**Longitudinal speed of sound, transverse speed of sound and volume per atom for a set of crystals of space group P-6m2**

The table below lists the longitudinal speed of sound, transverse speed of sound and volume per atom of 8 crystals of space group P-6m2, calculated with PBEsol in VASP.

| crystal | longitudinal speed of sound (km/s) | transverse speed of sound (km/s) | volume per atom (Å³) |
|---|---|---|---|
| Mo2AsP | 6.88 | 3.947 | 14.96 |
| CoAg2Sn2 | 4.33 | 2.246 | 18.31 |
| TaAlMoC | 6.25 | 3.680 | 13.64 |
| Zn3Pt | 4.07 | 1.987 | 14.28 |
| Y4AsPSe3 | 4.01 | 1.712 | 26.52 |
| YMg | 4.07 | 2.107 | 27.32 |
| TiMo2CN2 | 9.17 | 5.488 | 9.83 |
| NbMo3N4 | 8.69 | 5.101 | 10.02 |

A larger volume per atom generally goes together with a lower longitudinal speed of sound in this table. Comparing CoAg2Sn2 with Zn3Pt gives a counterexample. The volume per atom is larger for CoAg2Sn2 (18.31 Å³ against 14.28 Å³), while the longitudinal speed of sound is higher (4.33 km/s against 4.07 km/s).